**Surface energy and mean nearest-neighbour distance of films with (11-20) faces that contain nitrogen**

For 9 films with (11-20) faces that contain nitrogen, the table gives the surface energy and mean nearest-neighbour distance as obtained from PET-OMat-S calculations carried out with UPET.

| crystal | crystal structure | film | surface energy (J/m²) | mean nearest-neighbour distance (Å) |
|---|---|---|---|---|
| CrMoCN(11-20) | P-6m2 | 6.9 Å | 2.6 | 2.00 |
| NbVCN(11-20) | P3m1 | 8.7 Å | 2.5 | 2.04 |
| ZrMoCN(11-20) | P3m1 | 6.0 Å | 2.2 | 2.07 |
| CrN(11-20) | P6_3/mmc | 5.3 Å | 2.2 | 1.91 |
| Ti2AlN(11-20) | P6_3/mmc | 7.5 Å | 2.2 | 2.21 |
| TiN(11-20) | WC type | 7.2 Å | 2.1 | 2.03 |
| ZrNbN2(11-20) | P-6m2 | 7.6 Å | 2.1 | 2.15 |
| TaWN2(11-20) | P3m1 | 9.1 Å | 1.0 | 2.01 |
| B2PN(11-20) | R3m | 13.0 Å | 0.3 | 1.65 |

Knowing the mean nearest-neighbour distance of a crystal in this table tells us little about its surface energy. The mean nearest-neighbour distance ranges from 1.65 Å for B2PN(11-20) to 2.21 Å for Ti2AlN(11-20).